For 7 point defects in crystals that contain magnesium, the table gives the maximum shift of a host atom, gap between filled and empty levels and outward shift of the neighbours. These are calculated values, obtained with r2SCAN in the unnamed code.

```
crystal      crystal structure                                                     defect  max. shift of a host atom (Å)  gap between filled and empty levels (eV)  mean outward shift of neighbours (Å)
MgIn2S4                 spinel                                S vacancy, cell of 27 atoms                            1.2                                     1.557                                −0.069
Na6MgO4                 P6_3mc                  O vacancy (6-fold site), cell of 43 atoms                            0.2                                     0.860                                 0.006
MgZnCd2TeS3                 Pm  S vacancy (next to 1 Cd, 2 Mg and 1 Zn), cell of 31 atoms                            0.7                                     1.993                                −0.263
Mg4ZrHfO8                 C2/m          Hf-on-Mg antisite (4-fold site), cell of 28 atoms                            0.2                                     0.321                                −0.054
Sr2MgWO6                  I4/m                               Mg vacancy, cell of 39 atoms                            0.1                                     0.000                                 0.063
Mg2Zn5O7                   R3m                 Zn vacancy (site 3 of 5), cell of 41 atoms                            0.2                                     0.000                                 0.221
MgZnO2                    C2/m                 Zn vacancy (site 1 of 2), cell of 23 atoms                            0.1                                     0.000                                 0.110
```

Looking down the table, you will see that a smaller outward shift of the neighbours mostly comes with a larger gap between filled and empty levels, although not in every case. The O vacancy in Na6MgO4 runs against this trend. Its gap between filled and empty levels is larger than that of the Hf-on-Mg antisite in Mg4ZrHfO8 (0.860 eV against 0.321 eV), yet its outward shift of the neighbours is larger (0.006 Å against −0.054 Å).